### Crystals of space group R3m and their band gap, volume per atom and density

For 9 crystals of space group R3m I have computed the band gap, volume per atom and density with HISS, using the unnamed code. The results are collected in the table below. I have included the mean atomic mass for reference. It is taken from the formula, not computed.

```
crystal      band gap (eV)  mean atomic mass (u)  volume per atom (Å³)  density (g/cm³)
AlCdBiTe               1.0                118.99                32.968              6.0
HfTaCN                 0.0                 96.36                11.265             14.2
ZnInAsTe               1.3                 95.68                28.224              5.6
ZnInPTe                1.7                 84.69                26.733              5.3
TaNbCN                 0.0                 74.97                10.777             11.6
Al2GaIn2As5            1.4                 72.79                24.636              4.9
LaSbO3                 5.3                 61.73                20.717              4.9
Al2GaIn2P5             2.2                 50.82                22.142              3.8
ScSbO3                 5.3                 42.94                14.643              4.9
```

A larger band gap goes, in most cases, with a lower density. Consider LaSbO3 and Al2GaIn2P5. The band gap is 5.3 eV for LaSbO3 and 2.2 eV for Al2GaIn2P5, so LaSbO3 has the larger band gap. Its density, however, is higher: 4.9 g/cm³, as against 3.8 g/cm³. Of the crystals in the table, HfTaCN has the highest density, 14.2 g/cm³, and Al2GaIn2P5 the lowest, 3.8 g/cm³. If I take only the 4 crystals that contain indium, the mean density comes to 4.9 g/cm³. The remaining crystals give a mean of 8.3 g/cm³.